All 18 point defects in crystals that contain aluminium in the table were run through UPET with PET-OMAD-S to obtain their maximum shift of a host atom and defect formation energy.

| crystal | crystal structure | defect | max. shift of a host atom (Å) | defect formation energy (eV) |
|---|---|---|---|---|
| Al2GaSb3 | P3m1 | Sb vacancy (next to 4 Al), cell of 23 atoms | 0.633 | 3.2 |
| Zr4Al3 | P6/mmm | Zr vacancy (8-fold site), cell of 27 atoms | 0.393 | 1.4 |
| AlInSbN | P3m1 | Sb-on-Al antisite, cell of 36 atoms | 0.291 | 1.8 |
| AlIr | P3m1 | C interstitial, −3% biaxial strain in the (0001) plane, cell of 33 atoms | 0.180 | 1.5 |
| AlGa2Sb2As | Imm2 | Sb-on-As antisite, cell of 30 atoms | 0.154 | 0.4 |
| AlInP2 | Pmc2_1 | Al-on-In antisite, cell of 32 atoms | 0.143 | -0.7 |
| AlIn5P6 | Cm | Al-on-In antisite (site 3 of 5), cell of 24 atoms | 0.142 | -0.7 |
| Hf5Al2C3 | R-3m | C-on-Al antisite, cell of 30 atoms | 0.140 | 2.8 |
| Ti4Nb3Al9 | P4/mmm | Nb-on-Al antisite (next to 8 Al and 4 Ti), cell of 32 atoms | 0.108 | -0.5 |
| AlGa3Sb4 | P-43m | Al interstitial, cell of 33 atoms | 0.096 | 1.5 |
| Zr3Ta3Al2C4 | P-3m1 | Zr vacancy (6-fold site), cell of 35 atoms | 0.092 | 6.2 |
| Al3Cu | P4/mmm | Al-on-Cu antisite, cell of 32 atoms | 0.090 | 0.9 |
| Ti3AlN4 | P-43m | Ti-on-Al antisite, cell of 32 atoms | 0.078 | -1.2 |
| HfTaAlC | P-3m1 | Ta-on-Al antisite, cell of 32 atoms | 0.065 | 1.4 |
| Al6NiRh2Ru3 | Immm | Al vacancy (next to 2 Ni, 2 Rh and 4 Ru), cell of 23 atoms | 0.053 | 3.8 |
| Al3CuAg2 | P3m1 | H interstitial, cell of 25 atoms | 0.047 | 0.5 |
| MgAlB4 | Immm | Al vacancy, cell of 23 atoms | 0.041 | 1.8 |
| TiNbAl12W2 | I4/mmm | Ti-on-W antisite, cell of 32 atoms | 0.021 | -1.2 |

For this set, maximum shift of a host atom shows no obvious dependence on defect formation energy. Mean defect formation energy: -1.0 eV for the 3 crystals that contain titanium, 1.7 eV for all others. The defects are neutral, and their energies are for atoms exchanged with the pure elements.